**Listing of density and formation energy for crystals of space group C2/m**

Below are 9 crystals of space group C2/m with their density and formation energy, each calculated in UPET using PET-MAD-S 1.6+D3(BJ).

\begin{tabular}{lrr}
\hline
crystal & density (g/cm³) & formation energy (eV/atom) \\
\hline
Bi2Sb2Te3Se3 & 6.905 & -0.293 \\
Sr2NbInN4 & 6.533 & -0.896 \\
ZrHfSe4 & 6.414 & -1.563 \\
Sb4Te5Se & 6.258 & -0.183 \\
Hf2TiS6 & 5.184 & -1.792 \\
Li2InBiS4 & 4.931 & -1.067 \\
Sc5GaN6 & 4.821 & -1.955 \\
Zr4Hf3SnS16 & 4.671 & -1.724 \\
Li2YBiS4 & 4.479 & -1.594 \\
\hline
\end{tabular}

Sorting by density roughly sorts by formation energy too: the higher the density, the higher the formation energy, on the whole. Not every pair follows the rule. The density of Sr2NbInN4 is higher than that of Sb4Te5Se, 6.533 g/cm³ against 6.258 g/cm³, yet its formation energy, -0.896 eV/atom, is lower than that of Sb4Te5Se, -0.183 eV/atom. Of all entries, Li2YBiS4 shows the lowest density, 4.479 g/cm³, and Bi2Sb2Te3Se3 the highest density, 6.905 g/cm³. Crystals that contain selenium (3 in the table) average 6.526 g/cm³ in density, against 5.103 g/cm³ for the others.